**Numerical experiment: formation energy and density of crystals of space group Cmmm that contain oxygen**

In this experiment 14 crystals of space group Cmmm that contain oxygen were calculated with MACE-MPA-0 in MACE 0.3.16, and their formation energy and density are set out below. Unlike the other quantities, the mean atomic mass requires no calculation beyond the formula.

| crystal | mean atomic mass (u) | formation energy (eV/atom) | density (g/cm³) |
|---|---|---|---|
| Hf3TiO8 | 59.3 | −3.46 | 9.4 |
| HfTeO4 | 61.7 | −2.33 | 7.5 |
| ZrHf2SiO8 | 50.4 | −3.33 | 7.2 |
| MgZn4CdO6 | 41.2 | −1.57 | 6.4 |
| InSbTe2O2 | 87.3 | −0.74 | 6.2 |
| BaSrZr2O6 | 50.3 | −3.37 | 5.6 |
| SrLi2TaNbO7 | 40.6 | −2.87 | 5.4 |
| Sb2O5 | 46.2 | −1.36 | 5.4 |
| Zr2SiGeO8 | 34.3 | −2.76 | 5.2 |
| NaLaTi2O6 | 35.4 | −3.18 | 4.9 |
| Ti3GeO8 | 28.7 | −2.82 | 4.6 |
| Ca3Ti2SnO9 | 31.9 | −2.89 | 4.3 |
| Mg3GeO4 | 26.2 | −2.22 | 4.0 |
| TiCO4 | 20.6 | −1.11 | 4.0 |

The density and the mean atomic mass broadly go together: crystals whose density is higher mostly have a higher mean atomic mass. An exception is Hf3TiO8: its density is higher than that of InSbTe2O2 (9.4 g/cm³ against 6.2 g/cm³), yet its mean atomic mass is lower (59.3 u against 87.3 u). The volume per atom of InSbTe2O2 is 23.46 Å³, while that of Hf3TiO8 is 10.52 Å³. This difference outweighs the heavier atoms of InSbTe2O2 and makes it the less dense crystal. For the 3 crystals that contain hafnium, the mean density comes to 8.0 g/cm³. The remaining crystals average 5.1 g/cm³.

It should be borne in mind that these calculations say nothing about whether every crystal listed can be synthesised. Some are known only on paper.